For 17 crystals that contain oxygen, the maximum zone-centre phonon frequency without LO shift and elastic constant C11 given here were computed at the MACE-MPA-0 level using MACE 0.3.16. The mean atomic mass requires no calculation beyond the chemical formula of each crystal.

| crystal | mean atomic mass (u) | max. phonon at Γ, no LO shift (cm⁻¹) | C11 (GPa) |
|---|---|---|---|
| AlBiTeO2 (I4mm) | 79.1 | 530.84 | 108.2 |
| MgCdCuO3 (P3m1) | 41.4 | 539.23 | 138.7 |
| In2CO (R-3m) | 64.4 | 399.13 | 189.5 |
| VPbB2O6 (R-3) | 37.6 | 1081.82 | 221.4 |
| MgAl4HgO8 (F-43m) | 32.9 | 806.36 | 228.5 |
| K2La2Si3O10 (I4/mmm) | 35.3 | 990.76 | 236.6 |
| KBaNbPbO6 (F-43m) | 57.3 | 730.17 | 240.4 |
| Ba2SrNb3O9 (P-3m1) | 52.3 | 574.80 | 252.0 |
| ZrMnB2O6 (R-3) | 26.4 | 1145.80 | 272.0 |
| SrSiO3 (cubic perovskite) | 32.7 | 594.17 | 304.2 |
| Sc3AlO6 (R3) | 25.8 | 641.69 | 320.7 |
| K2TaRuO6 (Fm-3m) | 45.6 | 809.64 | 322.9 |
| AlInO3 (R-3) | 38.0 | 652.01 | 326.1 |
| HfZn2GeO6 (R3) | 47.8 | 708.82 | 326.5 |
| Lu2Hf2O7 (Fd-3m) | 74.4 | 799.99 | 359.1 |
| LuScAl2O6 (Fm-3m) | 37.0 | 912.55 | 405.9 |
| ZrO2 (fluorite) | 41.1 | 537.02 | 509.4 |

The maximum zone-centre phonon frequencies without LO shift and elastic constants C11 listed here do not follow each other in any evident way. Although their maximum zone-centre phonon frequencies without LO shift are almost equal, at 539.23 cm⁻¹ and 537.02 cm⁻¹, MgCdCuO3 and ZrO2 differ markedly in elastic constant C11: 138.7 GPa against 509.4 GPa. The elastic constants C11 range from 108.2 GPa for AlBiTeO2 to 509.4 GPa for ZrO2.